Outward shift of the neighbours and defect formation energy in point defects in crystals that contain tin

Calculations with PBE in Quantum ESPRESSO gave the outward shift of the neighbours and defect formation energy of 17 point defects in crystals that contain tin. The table shows the results.

| crystal | crystal structure | defect | mean outward shift of neighbours (Å) | defect formation energy (eV) |
|---|---|---|---|---|
| HfSn3O8 | Cmmm | Hf-on-Sn antisite (site 1 of 2), cell of 24 atoms | 0.00 | −5.511 |
| Si7Ge2Sn | R3m | Ge vacancy (next to 4 Si), cell of 29 atoms | −0.32 | 3.083 |
| HfSnO4 | Cmmm | O vacancy (next to 1 Hf and 2 Sn), cell of 23 atoms | −0.05 | 4.186 |
| Si4GeSnN8 | Pm | Sn-on-Si antisite (site 3 of 4), cell of 28 atoms | 0.23 | 4.045 |
| Zr4Hf3Sn | Pmm2 | Zr-on-Hf antisite (site 3 of 3), cell of 32 atoms | 0.01 | 0.029 |
| ZrTiPt2Sn2 | R3m | Pt-on-Ti antisite, cell of 24 atoms | 0.06 | 3.318 |
| Si3GeSn2C4 | Cm | Ge-on-Sn antisite (next to 3 C and 1 Ge), cell of 30 atoms | −0.03 | −0.530 |
| SiGeSn2 | R3m | Sn-on-Si antisite, cell of 28 atoms | 0.17 | −0.158 |
| Si2Ge3SnN8 | Pm | Ge vacancy (site 2 of 3), cell of 27 atoms | 0.10 | 8.767 |
| LiRuSn4 | I4/mcm | Li-on-Sn antisite, cell of 24 atoms | −0.02 | 0.445 |
| Si2SnO6 | C2 | Si-on-Sn antisite, cell of 36 atoms | −0.32 | −4.217 |
| PtSn | NiAs type | Sn-on-Pt antisite, cell of 32 atoms | 0.12 | 0.993 |
| Si14GeSn | P-42m | Ge-on-Si antisite (site 3 of 5), cell of 32 atoms | 0.04 | 0.015 |
| GeSn | zinc blende | Sn-on-Ge antisite, cell of 32 atoms | 0.13 | 0.137 |
| Si3Sn | R3m | Sn-on-Si antisite (next to 3 Si and 1 Sn), cell of 28 atoms | 0.18 | −0.653 |
| Si2Ge5Sn | R3m | Si-on-Ge antisite (site 4 of 5), cell of 32 atoms | −0.04 | 0.067 |
| SiSn7 | P-43m | Sn-on-Si antisite, cell of 32 atoms | 0.19 | 0.013 |

We find no clear link between the outward shift of the neighbours and the defect formation energy here. Among these crystals, 3 contain oxygen. Their mean outward shift of the neighbours is −0.12 Å. For the rest it is 0.06 Å. The energies are for neutral defects. Atoms are taken from or given to the pure elements.